The following table gives density of states near the Fermi level and work function for 7 films with (11-20) faces. The values were obtained from PBE calculations performed with SIESTA 5.4.2. The crystal structures had been relaxed beforehand with PBEsol.

```
crystal,crystal structure,film,DOS within 0.2 eV of the Fermi level (states/eV per atom),work function (eV)
WN(11-20),WC type,4.3 Å,0.7,4.1
MoC(11-20),WC type,5.8 Å,0.6,3.9
ZrHfRu2Sb2(11-20),R3m,8.8 Å,0.8,3.7
HfTaC2(11-20),R-3m,4.8 Å,0.5,3.5
AlWN2(11-20),P3m1,8.9 Å,0.3,3.5
SnPb(11-20),R-3m,10.2 Å,0.5,3.5
Li3GaIn(11-20),R3m,9.0 Å,0.3,3.5
```

In general, the work function is larger where the density of states near the Fermi level is higher, although the trend is not strict. The tendency does not hold for ZrHfRu2Sb2(11-20) and WN(11-20). Although ZrHfRu2Sb2(11-20) has a higher density of states near the Fermi level (0.8 states/eV per atom, against 0.7 states/eV per atom for WN(11-20)), its work function of 3.7 eV is smaller than the 4.1 eV of WN(11-20).